### Results for crystals that contain sulfur: elastic constant C12, band gap and density

For 14 crystals that contain sulfur, the table gives the elastic constant C12, band gap and density as we calculate them with PBEsol+D3(BJ), using SIESTA.

\begin{tabular}{lrrrr}
\hline
crystal & structure & C12 (GPa) & band gap (eV) & density (g/cm³) \\
\hline
Cu2S & Pn-3m & 85.2 & 1.336 & 4.7 \\
Zn4SeS3 & P-43m & 66.5 & 2.081 & 4.6 \\
MgHg3Se2S2 & R3m & 53.9 & 0.000 & 6.8 \\
Mg4CdTeS4 & R3m & 48.7 & 0.740 & 3.2 \\
Li2CdSnS4 & I-42m & 46.6 & 1.907 & 3.6 \\
MgCdS2 & P-4m2 & 42.6 & 2.213 & 3.6 \\
Zn4CdSe3S2 & I-4m2 & 41.0 & 1.422 & 5.1 \\
Mg4CdSe3S2 & I-4m2 & 36.9 & 2.157 & 3.4 \\
Zn5Te2S3 & I-4m2 & 36.4 & 1.261 & 5.0 \\
GaInS2 & R3m & 30.9 & 0.985 & 4.6 \\
Ga2SeS & P-6m2 & 29.9 & 1.079 & 4.7 \\
Al2SeS & R3m & 27.8 & 1.059 & 3.1 \\
In2SeS & R3m & 26.2 & 0.469 & 5.3 \\
Cs4SeS4 & P-43m & 11.8 & 1.400 & 3.9 \\
\hline
\end{tabular}

Of all entries, Cu2S shows the highest elastic constant C12 (85.2 GPa) and Cs4SeS4 the lowest elastic constant C12 (11.8 GPa). Sorting by elastic constant C12 leaves the band gap without a clear pattern. We find nearly the same elastic constant C12 for Mg4CdSe3S2 and Zn5Te2S3, 36.9 GPa and 36.4 GPa, while their values of band gap, 2.157 eV and 1.261 eV, differ clearly.